**Band gap and net spin moment per atom for a set of crystals of space group Cm**

The following 6 crystals of space group Cm are listed with their band gap and net spin moment per atom, as calculated with TPSS in the program VASP. Before these calculations, the structures were relaxed with a different method, PBE.

| crystal | band gap (eV) | net moment per atom (μB) |
|---|---|---|
| CoNiPd2 | 0.000 | 0.83 |
| CoPd2Pt | 0.000 | 0.73 |
| Co2RhRu | 0.000 | 0.83 |
| Ti3VO8 | 0.542 | 0.08 |
| HfTi2VO8 | 0.762 | 0.08 |
| MnH4BrClO2 | 2.241 | 0.56 |

The 3 crystals that contain oxygen have a mean band gap of 1.182 eV, compared with 0.000 eV for the others. Crystals with a larger net spin moment per atom tend to have a smaller band gap. MnH4BrClO2 and Ti3VO8 go against this tendency. The net spin moment per atom of MnH4BrClO2 is larger (0.56 μB against 0.08 μB), while its band gap is larger: 2.241 eV against 0.542 eV.